**Lattice parameter a and formation energy of crystals of space group P2_1/c that contain oxygen**

SevenNet calculations with SevenNet-l3i5+D3(BJ) give the lattice parameter a and formation energy listed here for 14 crystals of space group P2_1/c that contain oxygen.

```
crystal     a (Å)  formation energy (eV/atom)
KAgO2      6.0030                       -0.63
BaLa2HfO6  5.8889                       -3.38
KAuO2      5.8783                       -0.72
ZrHfO4     5.8547                       -3.46
HfSnO4     5.8123                       -2.65
Ca2HfSnO6  5.5520                       -2.95
GeSnO4     5.5036                       -1.70
HfSiO4     5.2774                       -3.04
BaSnO2     5.2656                       -2.09
ZrO2       5.1678                       -3.41
SiGeO4     5.1267                       -2.21
HfO2       5.1056                       -3.63
SrSnO2     5.0340                       -2.12
NbNO       5.0069                       -1.70
```

Between the lattice parameter a and the formation energy of these crystals no clear connection appears. The lattice parameter a is largest for KAgO2, at 6.0030 Å, and smallest for NbNO, at 5.0069 Å. For BaLa2HfO6 and KAuO2 the lattice parameter a is close, 5.8889 Å and 5.8783 Å, while the formation energy is clearly apart, -3.38 eV/atom and -0.72 eV/atom.